# Results for indium interstitials: maximum gap near the Fermi level and maximum shift of a host atom

The table lists the maximum gap near the Fermi level and maximum shift of a host atom of 8 indium interstitials, which we calculate with PBEsol in Quantum ESPRESSO 7.5.

```
crystal    crystal structure                             defect  max. gap near the Fermi level (eV)  max. shift of a host atom (Å)
GaInN2                  P3m1  In interstitial, cell of 37 atoms                                0.25                          0.842
InAlN2                  P3m1  In interstitial, cell of 37 atoms                                0.30                          1.393
ZnIn4CdO8              F-43m  In interstitial, cell of 29 atoms                                0.31                          1.709
Ga2InN3                 P3m1  In interstitial, cell of 37 atoms                                0.53                          1.395
Y2InN3                I4/mmm  In interstitial, cell of 31 atoms                                0.57                          1.160
AlInO3              P6_3/mmc  In interstitial, cell of 31 atoms                                0.77                          1.186
GaInO3                   R-3  In interstitial, cell of 41 atoms                                1.30                          0.525
AlGaIn2O6              P-6m2  In interstitial, cell of 31 atoms                                1.91                          1.619
```

In this table, maximum shift of a host atom and maximum gap near the Fermi level show no clear relation. Among the crystals that contain oxygen, 4 in all, the mean maximum gap near the Fermi level is 1.07 eV. For the rest it is 0.41 eV.